Table of minimum optical phonon frequency, bulk modulus and elastic constant C33 for crystals that contain silver

For 17 crystals that contain silver, the table reports the minimum optical phonon frequency, bulk modulus and elastic constant C33 as calculated with SevenNet-l3i5 in SevenNet.

| crystal | structure | min. optical phonon at Γ (cm⁻¹) | bulk modulus (GPa) | C33 (GPa) |
|---|---|---|---|---|
| Li2Zn2AgAu | P-6m2 | -35.90 | 65 | 106.20 |
| AgAu2Sb | P-6m2 | 25.83 | 89 | 130.91 |
| InAg2AuPd | R3m | 40.49 | 94 | 183.63 |
| AgAu2Pd | P-6m2 | 41.45 | 145 | 216.17 |
| Co3Ni2Ag | P-3m1 | 44.04 | 181 | 303.19 |
| Cu3Ag2 | R-3m | 44.71 | 115 | 171.96 |
| AlCo2Ag2Bi | P3m1 | 48.61 | 73 | 77.70 |
| LaTiAgO4 | I4mm | 50.74 | 132 | 151.96 |
| ZrAgSiAs | P4/nmm | 54.68 | 109 | 147.85 |
| Al2CoAg | P4/mmm | 55.59 | 129 | 135.44 |
| AlAgPtRu2 | I4mm | 67.39 | 167 | 164.06 |
| AlCoAg | R3m | 73.52 | 132 | 251.23 |
| AlCo2Ag2Sb | P3m1 | 75.98 | 90 | 84.81 |
| CuAgIrRu | P4mm | 77.22 | 193 | 227.82 |
| CuAg2Mo2 | I4mm | 78.24 | 175 | 217.15 |
| Al4CoAg | R-3m | 80.80 | 102 | 138.94 |
| Co2NiAg | I4/mmm | 120.78 | 181 | 227.21 |

CuAgIrRu shows the highest bulk modulus in the table, at 193 GPa, while Li2Zn2AgAu shows the lowest bulk modulus, at 65 GPa. Crystals with a higher elastic constant C33 tend to have a higher bulk modulus as well, though not in every case. InAg2AuPd runs against this trend. Its elastic constant C33 is higher than that of Al2CoAg (183.63 GPa against 135.44 GPa), yet its bulk modulus is lower (94 GPa against 129 GPa). Averaged over the 3 crystals that contain copper, the bulk modulus is 161 GPa. The remaining crystals average 121 GPa.

In the phonon table, a minus sign denotes an imaginary frequency. The presence of one means that the structure does not remain stable in this form.